### Table of formation energy, density and mean nearest-neighbour distance for crystals of space group I-4

For 7 crystals of space group I-4, the formation energy, density and mean nearest-neighbour distance were calculated with MACE-MPA-0 using MACE, and the results are collected in the following table. The mean atomic mass is not a result of the calculations. It follows directly from the chemical formula.

```
crystal     mean atomic mass (u)  formation energy (eV/atom)  density (g/cm³)  mean nearest-neighbour distance (Å)
AlPSe4                     62.31                     -0.3820             3.69                                 2.27
AlPO4                      20.33                     -2.8389             2.06                                 1.57
AlPS4                      31.03                     -0.5550             2.20                                 2.11
MgCdSi2As4                 61.57                     -0.2183             4.19                                 2.46
KLaZrTiO6                  41.31                     -3.2109             5.21                                 2.12
AlBiO4                     49.99                     -1.6268             4.22                                 1.82
ZrHf2TiO8                  52.01                     -3.5149             7.69                                 1.98
```

The values of mean nearest-neighbour distance span the interval between AlPO4, at 1.57 Å, and MgCdSi2As4, at 2.46 Å. In general, the mean nearest-neighbour distance is larger where the mean atomic mass is higher, with some exceptions.

A case that does not fit is that of AlBiO4 and AlPS4. The mean atomic mass is 49.99 u for AlBiO4 and 31.03 u for AlPS4, and the mean nearest-neighbour distance is 1.82 Å and 2.11 Å, so the crystal with the higher mean atomic mass here has the smaller mean nearest-neighbour distance. A clear trend appears in the series AlPO4 1.57 Å, AlPS4 2.11 Å, AlPSe4 2.27 Å. Here a single element moves down its group, and the mean nearest-neighbour distance becomes larger each time. Calculations of this kind do not show whether all of these crystals can be made, and some of them exist only on paper.